# Values of density, volume per atom and band gap in crystals that contain oxygen

For 10 crystals that contain oxygen, the table reports the density, volume per atom and band gap as calculated with r2SCAN in VASP. Unlike the other columns, the mean atomic mass follows directly from the formula, not from the calculations.

| crystal | structure | density (g/cm³) | volume per atom (Å³) | mean atomic mass (u) | band gap (eV) |
|---|---|---|---|---|---|
| TiO2 | Pbcn | 4.3 | 10.3 | 26.6 | 3.0 |
| MnO | R-3m | 6.2 | 9.5 | 35.5 | 1.7 |
| CeO2 | Immm | 7.1 | 13.4 | 57.4 | 2.2 |
| La2O3 | P-3m1 | 6.6 | 16.4 | 65.2 | 4.3 |
| SnO | rock salt | 6.8 | 16.4 | 67.4 | 1.0 |
| Tl3O | Cu3Au type | 11.2 | 23.3 | 157.3 | 0.0 |
| RbMgSbO3 | Cm | 3.5 | 22.2 | 46.6 | 3.6 |
| GaH3O3 | R-3 | 3.9 | 7.3 | 17.2 | 4.9 |
| PbO | zinc blende | 8.4 | 22.0 | 111.6 | 0.7 |
| ZrO2 | P4_2/nmc | 6.0 | 11.3 | 41.1 | 4.6 |

The table places GaH3O3 at the top in band gap with 4.9 eV and Tl3O at the bottom with 0.0 eV. The density and the band gap mostly run in opposite directions: a higher density usually comes with a smaller band gap.

Compared with TiO2, La2O3 has a higher density (6.6 g/cm³ against 4.3 g/cm³) and still a band gap that is larger (4.3 eV against 3.0 eV). ZrO2 and RbMgSbO3 also break the tendency. The density of ZrO2 is higher (6.0 g/cm³ against 3.5 g/cm³), but its band gap is larger, at 4.6 eV against 3.6 eV.